The table holds 8 crystals with the rock-salt structure. It lists their lattice parameter a and density. GPAW 26.7.0 was used to compute these with BLYP+D3(BJ). The mean atomic mass is not a calculated result. It follows from the formula.

| crystal | a (Å) | density (g/cm³) | mean atomic mass (u) |
|---|---|---|---|
| InTe | 6.21 | 6.71 | 121.21 |
| YSb | 6.11 | 6.15 | 105.33 |
| NbW | 5.29 | 12.43 | 138.37 |
| MnS | 5.02 | 4.57 | 43.50 |
| LiCl | 4.99 | 2.27 | 21.20 |
| CdO | 4.74 | 8.01 | 64.20 |
| NbC | 4.44 | 7.96 | 52.46 |
| NiO | 4.23 | 6.57 | 37.35 |

The mean atomic mass mostly grows with the density. A few crystals may break this pattern. CdO and InTe go against this tendency. CdO has the higher density, 8.01 g/cm³ against 6.71 g/cm³. Yet its mean atomic mass is lower, 64.20 u against 121.21 u. The atoms of InTe are heavier than those of CdO. Yet InTe is the less dense of the two. Its atoms take up more room, with 30.0 Å³ per atom against 13.3 Å³. Density is the mean atomic mass over the volume per atom. So the larger volume explains the result.